The table below collects the mean nearest-neighbour distance, density of states near the Fermi level, density and Fermi velocity of 6 elemental crystals, all of them calculated with revPBE+D3(BJ) in Quantum ESPRESSO.

| crystal | mean nearest-neighbour distance (Å) | DOS within 0.2 eV of the Fermi level (states/eV per atom) | density (g/cm³) | mean Fermi velocity (×10⁵ m/s) |
|---|---|---|---|---|
| Si (I4_1/amd) | 2.4406 | 0.35 | 3.269 | 12.5 |
| Sn (I4_1/amd) | 3.0144 | 0.47 | 7.374 | 12.9 |
| Ge (I4_1/amd) | 2.6399 | 0.38 | 6.643 | 13.6 |
| Al (hcp) | 2.7904 | 0.40 | 2.898 | 14.8 |
| Te (Pm-3m) | 3.1229 | 0.52 | 6.957 | 16.5 |
| Se (Pm-3m) | 2.7713 | 0.47 | 6.162 | 16.5 |

- Of the crystals listed, Te has the highest density of states near the Fermi level, 0.52 states/eV per atom, and Si the lowest, at 0.35 states/eV per atom.
- The mean nearest-neighbour distance and the density of states near the Fermi level tend to go together: where the mean nearest-neighbour distance is larger, the density of states near the Fermi level is mostly higher as well.
- Compare Al and Se. Although the mean nearest-neighbour distance of Al is larger (2.7904 Å against 2.7713 Å), its density of states near the Fermi level (0.40 states/eV per atom) is lower than the 0.47 states/eV per atom of Se.